### Data set on films that contain zinc: ionisation energy and band gap

This section reports the ionisation energy and band gap of 16 films that contain zinc. The values were calculated with VASP, using r2SCAN.

```
crystal             crystal structure    film  ionisation energy (eV)  band gap (eV)
SrZn2N2(11-20)                  P-3m1   5.4 Å                   3.408          0.318
ZnSb(001)                        Pbca  12.1 Å                   4.701          0.492
ZnSnSb2(110)                    I-42d   4.4 Å                   4.981          0.671
Zn2CdO3(110)                   I4/mmm   9.0 Å                   5.031          0.809
ZnGeN2(11-20)                     R3m   6.4 Å                   5.723          0.956
ZnHgTeSe(11-20)                   R3m   6.5 Å                   5.534          1.290
MgZnSe2(10-10)                   R-3m   5.5 Å                   5.227          1.294
ZnCdHgTe3(010)                   Imm2   9.0 Å                   5.321          1.457
MnZnS2(11-20)                    P3m1   7.7 Å                   5.421          1.590
ZnBeHgTe3(010)                     Cm   6.4 Å                   5.439          1.814
ZnCd2S3(100)                       C2  18.0 Å                   6.273          2.041
Zn2CdSe3(11-20)                  P3m1   8.2 Å                   5.992          2.122
MgZn2Cd2Te5(11-20)                R3m   6.7 Å                   5.575          2.143
Mg3Zn2CdO6(10-10)                P31m   5.0 Å                   6.096          2.529
MgZn4SeS4(11-20)                  R3m   5.8 Å                   6.152          2.962
ZnWO4(010)                       P2/c  11.4 Å                   7.454          3.397
```

The smallest band gap was calculated for SrZn2N2(11-20), 0.318 eV, whereas ZnWO4(010) reaches the largest band gap in the set, 3.397 eV. A broad positive relation between band gap and ionisation energy is observed: a larger band gap mostly goes with a higher ionisation energy. A counterexample is MnZnS2(11-20), whose band gap (1.590 eV) is larger than that of ZnGeN2(11-20) (0.956 eV) but whose ionisation energy (5.421 eV) is lower than the value for ZnGeN2(11-20) (5.723 eV). A further exception is found for ZnCdHgTe3(010) and ZnHgTeSe(11-20): ZnCdHgTe3(010) has the larger band gap (1.457 eV against 1.290 eV), yet its ionisation energy is lower than that of ZnHgTeSe(11-20) (5.321 eV against 5.534 eV). The 4 crystals that contain magnesium have a mean band gap of 2.232 eV, against 1.413 eV for the rest.